Here are 10 crystals that contain oxygen, each with its bulk modulus, volume per atom and shear modulus. None of these numbers is measured. They come from AM05+U calculations that I ran in VASP 6.6.1.

| crystal | bulk modulus (GPa) | volume per atom (Å³) | shear modulus (GPa) |
|---|---|---|---|
| SiO2 (P4_2/mnm) | 290.7 | 7.9 | 212 |
| SnO2 (P4_2/mnm) | 194.6 | 12.2 | 90 |
| BaSrTiSnO6 (F-43m) | 163.9 | 13.1 | 101 |
| CaTiO3 (cubic perovskite) | 181.1 | 11.6 | 109 |
| SrCaTi2O6 (Fm-3m) | 178.8 | 11.8 | 112 |
| SrTiO3 (cubic perovskite) | 176.7 | 12.1 | 115 |
| GeO2 (P4_2/mnm) | 234.8 | 9.6 | 131 |
| TiO2 (P4_2/mnm) | 216.3 | 10.8 | 109 |
| GaInCu2O4 (P-3m1) | 139.6 | 12.3 | 41 |
| ZrO2 (P4_2/mnm) | 206.6 | 12.8 | 95 |

BaSrTiSnO6 has the largest volume per atom here (13.1 Å³), while SiO2 sits at the other end with 7.9 Å³. As a rule of thumb, the shear modulus and the volume per atom pull in opposite directions here: where the shear modulus is higher, the volume per atom tends to be smaller. SrTiO3 and TiO2 break the pattern. With 115 GPa, SrTiO3 has the higher shear modulus (against 109 GPa for TiO2), while its volume per atom of 12.1 Å³ is larger than the 10.8 Å³ of TiO2.